### Volume per atom and formation energy in a set of crystals of space group P6_3/mmc

This table holds calculated volume per atom and formation energy for 17 crystals of space group P6_3/mmc. The method was PBEsol, run in GPAW 26.7.0. Unlike the other values, the mean atomic mass is simply worked out from the formula.

```
crystal	mean atomic mass (u)	volume per atom (Å³)	formation energy (eV/atom)
AlInO3	38.0	10.948	-2.3255
Cr2AlC	35.7	10.826	-0.2242
InGeB	66.1	18.294	0.4405
BaSn3	123.4	30.491	-0.5277
BaTl2	182.0	32.937	-0.4577
MnGaFe	60.2	12.254	-0.0134
RbLiS	41.5	24.558	-1.1696
Ni2Ge	63.3	11.446	-0.3360
CsHfBr3	110.2	31.230	-1.4531
ZrIr3	167.0	15.284	-0.6751
Ti2AlN	34.2	12.915	-1.2772
InSiB	51.2	16.504	0.3207
ScSb	83.4	30.292	-0.7254
InNiAu	123.5	15.764	-0.1174
PbTe	167.4	41.223	-0.2251
Hf2CS	100.3	14.553	-1.4458
TaC	96.5	12.905	-0.4388
```

The formation energy says little about the mean atomic mass here. The two do not follow each other in any clear way. The highest formation energy belongs to InGeB, with 0.4405 eV/atom. The lowest formation energy belongs to AlInO3, with −2.3255 eV/atom. Cr2AlC has a formation energy of −0.2242 eV/atom, and PbTe one of −0.2251 eV/atom. That is nearly the same. Yet the mean atomic mass is 35.7 u for Cr2AlC and 167.4 u for PbTe.